## Computed volume per atom and c-axis thermal expansion coefficient at 300 K for a set of crystals that contain potassium

I calculated the volume per atom and c-axis thermal expansion coefficient at 300 K of 6 crystals that contain potassium with PET-OMAD-S, using UPET 0.3.1, and the values are collected below.

| crystal | volume per atom (Å³) | c-axis thermal expansion coefficient at 300 K (×10⁻⁶/K) |
|---|---|---|
| K4CdAsP (R3m) | 36.204 | 57.2 |
| K4HgP2 (R-3m) | 34.729 | 8.4 |
| KSnSb (P6_3mc) | 35.571 | 52.4 |
| K3As (P6_3/mmc) | 36.485 | 28.9 |
| K4CdAs2 (R-3m) | 37.416 | 87.3 |
| KNbO3 (R3m) | 12.869 | 0.9 |

Crystals with a larger volume per atom mostly have a larger c-axis thermal expansion coefficient at 300 K as well. An exception to this tendency: K3As has a volume per atom of 36.485 Å³, above the 36.204 Å³ of K4CdAsP, but its c-axis thermal expansion coefficient at 300 K (28.9 ×10⁻⁶/K) is smaller than that of K4CdAsP (57.2 ×10⁻⁶/K).